The minimum direct gaps of crystals that contain scandium from calculation

Here we turn to 11 crystals that contain scandium. Their minimum direct gaps, as listed in the table, come from calculations with HSEsol performed in VASP 6.6.1. For the structures themselves, a prior relaxation with PBEsol was used. Unlike the other columns, the mean atomic mass requires no calculation, since it is fixed by the formula. Some of the crystals considered here exist only on paper. The calculations say nothing about whether each can be made.

```
crystal       structure  mean atomic mass (u)  minimum direct gap (eV)
Sc5C3N           P6_3mc                    31                      0.4
YSc5N6             P2/m                    33                      0.8
Sc3AlN4            Cmmm                    27                      1.2
YSc2N3             Immm                    37                      1.5
ScAl2In3N6           Cm                    44                      2.4
YSc3Ga3In2N9       P31m                    44                      3.2
ScZnInO4            R3m                    41                      3.4
ScTaO4            P-4m2                    48                      4.3
Y2ScInO6             R3                    43                      5.5
Sc2AlGaO6            Cm                    28                      5.7
ScBO3              R-3c                    21                      6.3
```

No crystal in the table exceeds ScBO3 in minimum direct gap (6.3 eV), and none falls below Sc5C3N (0.4 eV). Ordering the crystals by minimum direct gap does not bring any clear order into their values of mean atomic mass. The 5 crystals that contain oxygen have a mean minimum direct gap of 5.0 eV, compared with 1.6 eV for the rest.